Table of basal-plane product of resistivity and mean free path and longitudinal speed of sound for crystals of two elements

The basal-plane product of resistivity and mean free path and longitudinal speed of sound below were calculated for 11 crystals of two elements with PBE, using GPAW 26.7.0.

| crystal | structure | basal-plane product of resistivity and mean free path (×10⁻¹⁶ Ω m²) | longitudinal speed of sound (km/s) |
|---|---|---|---|
| CoCu | P4/mmm | 7.24 | 5.265 |
| ZnPd | P4/mmm | 15.33 | 4.572 |
| ZnPt | P4/mmm | 13.04 | 4.184 |
| WMo2 | I4/mmm | 7.03 | 5.835 |
| ZnNi | P4/mmm | 13.45 | 5.232 |
| CuIr | P4/mmm | 4.09 | 4.514 |
| AgPt | P4/mmm | 7.06 | 3.735 |
| AlIr | CsCl type | 23.01 | 5.144 |
| TaMo2 | I4/mmm | 8.66 | 5.556 |
| NiCu | P4/mmm | 6.00 | 5.335 |
| YGa2 | P6/mmm | 13.60 | 4.836 |

At 23.01 ×10⁻¹⁶ Ω m², the basal-plane product of resistivity and mean free path of AlIr is the largest in the table. At 4.09 ×10⁻¹⁶ Ω m², that of CuIr is the smallest. There is no clear link between basal-plane product of resistivity and mean free path and longitudinal speed of sound here. Down the group, the basal-plane product of resistivity and mean free path goes up at some steps and down at others: ZnNi 13.45 ×10⁻¹⁶ Ω m², ZnPd 15.33 ×10⁻¹⁶ Ω m², ZnPt 13.04 ×10⁻¹⁶ Ω m².